For 10 crystals that contain cobalt, we calculated shear modulus, longitudinal speed of sound and maximum zone-centre phonon frequency without LO shift with PET-OMat-S in UPET 0.3.1. The results are in the table.

| crystal | structure | shear modulus (GPa) | longitudinal speed of sound (km/s) | max. phonon at Γ, no LO shift (cm⁻¹) |
|---|---|---|---|---|
| CoPdB2 | I-4m2 | 73.66 | 6.280 | 711.05 |
| Co3W3Si2GeSn | Pm | 51.53 | 4.803 | 497.88 |
| NbCoCu | Imma | 76.78 | 5.596 | 366.86 |
| AlCo2Rh | Immm | 78.58 | 5.905 | 363.87 |
| FeCo2Si6 | P-3m1 | 68.89 | 6.938 | 355.79 |
| Al6CoAg4Pt | P4/mmm | 20.20 | 4.157 | 323.60 |
| AlCoAg2 | P3m1 | 35.38 | 4.302 | 318.00 |
| CoNi5 | C2/m | 98.05 | 6.015 | 296.13 |
| Co6PdRu | Pmm2 | 94.91 | 5.653 | 286.15 |
| ZrCoGe2 | Pmc2_1 | 41.79 | 4.796 | 259.12 |

Where the shear modulus is higher, the longitudinal speed of sound is usually higher too. Compare Co6PdRu and FeCo2Si6. Co6PdRu has a higher shear modulus (94.91 GPa, against 68.89 GPa for FeCo2Si6), but a lower longitudinal speed of sound (5.653 km/s, against 6.938 km/s). The longitudinal speed of sound is highest for FeCo2Si6, with 6.938 km/s, and lowest for Al6CoAg4Pt, with 4.157 km/s.